Listed are 7 crystals that contain oxygen with their minimum direct gaps, as calculated with PBE+D3(BJ) in CP2K 2026.2. The crystal structures were relaxed beforehand with PBE. The mean atomic mass is not a calculated result but follows from the formula.

| crystal | structure | minimum direct gap (eV) | mean atomic mass (u) |
|---|---|---|---|
| CdSeO4 | Cmcm | 1.92 | 43 |
| LiGe2BiO6 | P4/mmm | 1.43 | 46 |
| Lu2O3 | P-3m1 | 3.91 | 80 |
| SiGe3O8 | P2/m | 1.81 | 31 |
| La2O3 | Ia-3 | 3.73 | 65 |
| La2O3 | Pnma | 2.68 | 65 |
| InGaZnO4 | R3m | 1.05 | 45 |

The minimum direct gap ranges from 1.05 eV for InGaZnO4 to 3.91 eV for Lu2O3. Where the minimum direct gap is larger, the mean atomic mass is mostly higher as well. The trend does not hold for CdSeO4 and LiGe2BiO6. With 1.92 eV against 1.43 eV, the minimum direct gap of CdSeO4 is larger, while its mean atomic mass, 43 u against 46 u, is lower. The tendency also fails for SiGe3O8 and InGaZnO4. With minimum direct gap values of 1.81 eV and 1.05 eV, SiGe3O8 has the larger minimum direct gap, yet its mean atomic mass, 31 u, is lower than that of InGaZnO4, 45 u.